**On the band gap and effective hole mass of crystals that contain yttrium**

The table below lists the band gap and effective hole mass of 10 crystals that contain yttrium, as they were calculated with LDA in CP2K. The calculations started from structures that had already been relaxed with PBEsol. The band gaps from LDA were expected to lie below measured ones, as is usual for this method.

| crystal | band gap (eV) | hole mass (mₑ) |
|---|---|---|
| YSc2In3N6 (Cm) | 1.3 | 0.6 |
| YAlInN3 (Imm2) | 1.4 | 0.5 |
| YSc2Ga3N6 (Cm) | 1.4 | 0.7 |
| Y3Al2InN6 (Cm) | 1.4 | 0.7 |
| YSc3B2N6 (Cm) | 2.0 | 1.5 |
| Y2Al3BN6 (Cm) | 2.1 | 1.4 |
| La2YCu3O6 (C2/m) | 2.5 | 1.7 |
| YScIn2O6 (R3) | 2.6 | 1.5 |
| Y4SO5 (P2_12_12) | 2.9 | 1.0 |
| LaYSc2O6 (Cm) | 3.2 | 1.8 |

Of all the crystals listed, LaYSc2O6 had the largest band gap and YSc2In3N6 the smallest. As a tendency, the band gap increased along with the effective hole mass across the table. An exception was found in YSc3B2N6 and Y4SO5. Although the effective hole mass was larger for YSc3B2N6 (1.5 mₑ) than for Y4SO5 (1.0 mₑ), the band gap of YSc3B2N6 was smaller: 2.0 eV against 2.9 eV.